Single layers, with in-plane Young's modulus and mean nearest-neighbour distance

Given below are in-plane Young's modulus and mean nearest-neighbour distance of 7 single layers, as calculated with MACE-MPA-0+D3(BJ) using MACE.

```
crystal,in-plane Young's modulus (N/m),mean nearest-neighbour distance (Å)
MgCl2,40.07,2.5165
WMoSe4,123.87,2.5320
MnCl2,24.71,2.5523
SnS2,67.75,2.5853
InSe,50.35,2.6674
WMoTe4,71.02,2.7120
InTe,38.47,2.8249
```

Of all entries, InTe has the largest mean nearest-neighbour distance (2.8249 Å) and MgCl2 the smallest (2.5165 Å). The mean nearest-neighbour distance and the in-plane Young's modulus vary independently of each other in this set, as far as can be seen.